### Crystals that contain tellurium compared by shear modulus, longitudinal speed of sound and Debye temperature

The table lists shear modulus, longitudinal speed of sound and Debye temperature for 10 crystals that contain tellurium, calculated with PBEsol in VASP 6.6.1.

\begin{tabular}{lrrr}
\hline
crystal & shear modulus (GPa) & longitudinal speed of sound (km/s) & elastic Debye temperature (K) \\
\hline
Zn4TeSe2S (I-42m) & 28.57 & 4.40 & 273 \\
Ba2TeS5 (Cmm2) & 28.54 & 4.08 & 278 \\
AlGaCu2Te4 (I-4) & 25.91 & 4.02 & 237 \\
Cd4TeS3 (P-43m) & 16.26 & 3.86 & 198 \\
Mg6Te5Se (Cm) & 12.19 & 3.82 & 191 \\
PdPtTe4 (P2\_1/c) & 28.06 & 3.78 & 201 \\
Mg3Zn2CdTe6 (Cm) & 14.83 & 3.59 & 187 \\
BaTiTe3 (P3m1) & 15.76 & 3.29 & 172 \\
Pb4Te3Se (Pm-3m) & 27.41 & 3.17 & 189 \\
CdHg4Te5 (I-4m2) & 14.05 & 2.83 & 141 \\
\hline
\end{tabular}

On the whole, the longitudinal speed of sound is higher for crystals whose Debye temperature is higher. An exception: Ba2TeS5 has a higher Debye temperature than Zn4TeSe2S (278 K against 273 K), yet its longitudinal speed of sound is lower (4.08 km/s against 4.40 km/s). The 3 crystals that contain sulfur have a mean longitudinal speed of sound of 4.11 km/s, the others one of 3.50 km/s.